Results for crystals of space group P6_3mc: band gaps

We calculated the band gaps of 8 crystals of space group P6_3mc with PBE, using VASP 6.6.1, and the results are given below. The mean atomic mass followed directly from the chemical formula.

| crystal | band gap (eV) | mean atomic mass (u) |
|---|---|---|
| ZrO | 0.00 | 53.61 |
| AlGa2As3 | 0.52 | 65.20 |
| ZrAl2N3 | 0.00 | 31.20 |
| PtS2 | 0.00 | 86.40 |
| AlGa2Sb3 | 0.04 | 88.62 |
| BeH2 | 0.00 | 3.68 |
| MgCd2Se3 | 1.01 | 81.01 |
| AlGa2P3 | 1.42 | 43.23 |

We saw no clear link between the band gap and the mean atomic mass of these crystals.